For 9 crystals that contain lithium, the band gap, Fermi velocity and formation energy were calculated with PBE using VASP. The results are tabulated below.

```
crystal,structure,band gap (eV),mean Fermi velocity (×10⁵ m/s),formation energy (eV/atom)
LiHg,WC type,0.0,9.228,-0.264
Li2MgSn,Heusler,0.0,8.021,-0.339
Li2AgSn,Heusler,0.0,10.419,-0.316
LiNi2Sn,Heusler,0.0,5.266,-0.277
LiZnSn2,P-3m1,0.0,8.850,-0.080
LiCeBi,half-Heusler,0.0,1.011,-0.422
LiInAsCl,P-6m2,0.0,2.271,-0.403
Li2Cu,R3m,0.0,8.279,0.025
LiInBiCl,P-6m2,0.0,3.230,-0.351
```

- Of all entries, Li2Cu gave the highest formation energy (0.025 eV/atom) and LiCeBi the lowest (−0.422 eV/atom).
- The formation energy mostly rose with the Fermi velocity across the table.
- Li2AgSn and Li2Cu went against this tendency. Li2AgSn had the higher Fermi velocity (10.419 ×10⁵ m/s against 8.279 ×10⁵ m/s), yet its formation energy (−0.316 eV/atom) was lower than that of Li2Cu (0.025 eV/atom).

The band gaps here came from PBE, which usually gives values smaller than those measured.